For 12 crystals of three elements, the table gives the elastic constant C13 and transverse speed of sound as calculated with PET-OMat-S in UPET.

| crystal | structure | C13 (GPa) | transverse speed of sound (km/s) |
|---|---|---|---|
| CsHg4As3 | P4/mmm | 16.4 | 0.9 |
| CaAuSb | P6_3mc | 26.1 | 1.8 |
| In3P2N | P3m1 | 41.7 | 2.5 |
| In2Cu2Bi | P3m1 | 48.0 | 1.1 |
| Al5Co3Rh2 | P-6m2 | 64.5 | 2.3 |
| AlCoAg2 | P3m1 | 68.8 | 2.1 |
| ZrNiSi2 | P4/mmm | 92.3 | 3.1 |
| Zr2CrB2 | P4/mbm | 98.8 | 4.2 |
| Co2NiRu | P-6m2 | 114.4 | 3.2 |
| ZrSi2C3 | I-4m2 | 121.5 | 3.8 |
| Mn4Co3Ni | P4/mmm | 124.5 | 3.2 |
| TiV3Cr8 | P-4m2 | 166.8 | 3.2 |

- As a tendency, the transverse speed of sound is higher in those crystals whose elastic constant C13 is higher.
- Mn4Co3Ni and Zr2CrB2 depart from this pattern. The elastic constant C13 is higher for Mn4Co3Ni (124.5 GPa) than for Zr2CrB2 (98.8 GPa), yet the transverse speed of sound of Mn4Co3Ni, at 3.2 km/s, is lower than the 4.2 km/s found for Zr2CrB2.
- Likewise, AlCoAg2 has the higher elastic constant C13 when compared with In3P2N (68.8 GPa against 41.7 GPa), but the transverse speed of sound of AlCoAg2, 2.1 km/s, is lower than that of In3P2N, 2.5 km/s.
- No crystal here exceeds Zr2CrB2 in transverse speed of sound, and none falls below CsHg4As3.
- Taking the 3 crystals that contain zirconium as a group, their mean transverse speed of sound is 3.7 km/s, against 2.3 km/s for all others.